## Elastic constant C11, longitudinal speed of sound and formation energy of crystals of the Cu3Au type that contain nickel

This table lists the elastic constant C11, longitudinal speed of sound and formation energy of 11 crystals of the Cu3Au type that contain nickel. The values were calculated with PBEsol in VASP.

| crystal | C11 (GPa) | longitudinal speed of sound (km/s) | formation energy (eV/atom) |
|---|---|---|---|
| Ni3Si | 352.52 | 6.96 | -0.534 |
| ZrNi3 | 271.91 | 5.68 | -0.454 |
| Ni3Ge | 313.91 | 6.08 | -0.349 |
| GaNi3 | 267.24 | 5.87 | -0.322 |
| Ni3Sn | 274.69 | 5.59 | -0.235 |
| Ni3Sb | 274.01 | 5.37 | -0.184 |
| Zn3Ni | 167.51 | 4.87 | -0.170 |
| NiCu3 | 219.10 | 5.28 | 0.010 |
| Ni3Cu | 280.40 | 5.95 | 0.034 |
| NiAu3 | 207.92 | 3.59 | 0.074 |
| Ni3Pb | 241.71 | 4.69 | 0.100 |

- When the formation energy is higher, the longitudinal speed of sound is usually lower.
- One exception can be seen when Ni3Cu is compared with Ni3Sn. Ni3Cu has the higher formation energy, 0.034 eV/atom against -0.235 eV/atom. But its longitudinal speed of sound is higher, 5.95 km/s against 5.59 km/s.
- The highest formation energy in the table belongs to Ni3Pb (0.100 eV/atom). The lowest formation energy belongs to Ni3Si (-0.534 eV/atom).
- The crystals Ni3Si -0.534 eV/atom, Ni3Ge -0.349 eV/atom, Ni3Sn -0.235 eV/atom, Ni3Pb 0.100 eV/atom differ in only one element. This element moves down the group, and the formation energy increases each time.